All surface energy and mean nearest-neighbour distance values in the following table come from SevenNet-l3i5 calculations in SevenNet. The table covers 7 films with (010) faces that contain phosphorus.

```
crystal       crystal structure    film  surface energy (J/m²)  mean nearest-neighbour distance (Å)
TaNbP2(010)                  Cm   6.7 Å                   2.28                                 2.45
MnCoP(010)                 Pnma   3.4 Å                   2.03                                 2.25
Ru2AsP(010)              Pmc2_1   6.5 Å                   1.58                                 2.25
WP2(010)                 Cmc2_1  22.4 Å                   0.79                                 2.28
TiMoP2(010)                Imm2   9.8 Å                   2.05                                 2.43
TaNbAsP(010)                 Pc  14.5 Å                   1.52                                 2.52
ZrP2(010)                  Pnma   7.0 Å                   1.24                                 2.41
```

The surface energy and mean nearest-neighbour distance columns show no clear relation to each other. The surface energy ranges from 0.79 J/m² for WP2(010) up to 2.28 J/m² for TaNbP2(010).